Here are electron affinity, ionisation energy and band gap for 6 single layers that contain nitrogen. All values come from LAK calculations run in VASP. The crystal structures were relaxed beforehand with PBE.

| crystal | electron affinity (eV) | ionisation energy (eV) | band gap (eV) |
|---|---|---|---|
| Zn2BrN | 3.39 | 4.4 | 1.012 |
| AlN | 2.31 | 5.5 | 3.209 |
| Al3BN4 | 2.26 | 5.6 | 3.291 |
| AlBN2 | 1.86 | 5.5 | 3.682 |
| AlB3N4 | 1.39 | 5.8 | 4.418 |
| BN | 0.99 | 6.0 | 5.063 |

Of all crystals in the table, BN has the largest band gap (5.063 eV) and Zn2BrN the smallest band gap (1.012 eV). Ranking by band gap and ranking by electron affinity run exactly opposite all the way through.